Calculations with LAK, run in VASP, provide the net spin moments per atom of the 7 crystals of space group Pmmm in the table below. The crystal structures come from an earlier relaxation with PBEsol. Unlike the other columns, the mean atomic mass comes from the formula alone, not from the calculations.

```
crystal      net moment per atom (μB)  mean atomic mass (u)
MnFe2Pd5Pt4                      1.20                 123.3
TiNb2VO8                         0.22                  34.4
Mn2FePt3                         2.06                 125.2
FeCoNiPt                         1.50                  92.1
MnHgTe2                          0.00                 127.7
Fe2CoNi                          2.01                  57.3
Mn3Co2Ni7                        1.60                  57.8
```

We find no clear pattern between the mean atomic mass and the net spin moment per atom in these crystals. Of all entries, Mn2FePt3 has the largest net spin moment per atom, at 2.06 μB, and MnHgTe2 the smallest net spin moment per atom, at 0.00 μB.

Mn2FePt3 and MnHgTe2 have nearly the same mean atomic mass (125.2 u and 127.7 u) but clearly different net spin moments per atom (2.06 μB and 0.00 μB). Splitting the table, we find a mean net spin moment per atom of 1.69 μB for the 4 crystals that contain iron and of 0.61 μB for all others. Some of these crystals exist only on paper, and calculations like these cannot show whether all of them can be made.